### Crystals that contain oxygen: elastic constant C12 and mean nearest-neighbour distance

The elastic constant C12 and mean nearest-neighbour distance below are computed values. We got them with MACE-MPA-0 in MACE, for 7 crystals that contain oxygen.

```
crystal             C12 (GPa)  mean nearest-neighbour distance (Å)
Zr2AuBiO6 (P4/mmm)       79.6                                 2.24
ZnCdNi4O8 (F-43m)       172.5                                 1.99
MgZn4O5 (R-3m)          125.6                                 2.16
HfTiGe2O6 (P4/mmm)      154.4                                 2.10
Ca2CuSbO4 (P4/mmm)      113.2                                 2.19
YAgO2 (P-6m2)            96.8                                 2.32
LaYAl2O6 (Fm-3m)        124.3                                 2.04
```

Put the mean nearest-neighbour distance next to the elastic constant C12. Mostly, when one goes up, the other goes down. Here's an exception. The mean nearest-neighbour distance of MgZn4O5, 2.16 Å, is larger than the 2.04 Å of LaYAl2O6. Even so, the elastic constant C12 of MgZn4O5 is higher: 125.6 GPa, where LaYAl2O6 has 124.3 GPa. For the mean nearest-neighbour distance, the two ends are YAgO2 at 2.32 Å and ZnCdNi4O8 at 1.99 Å.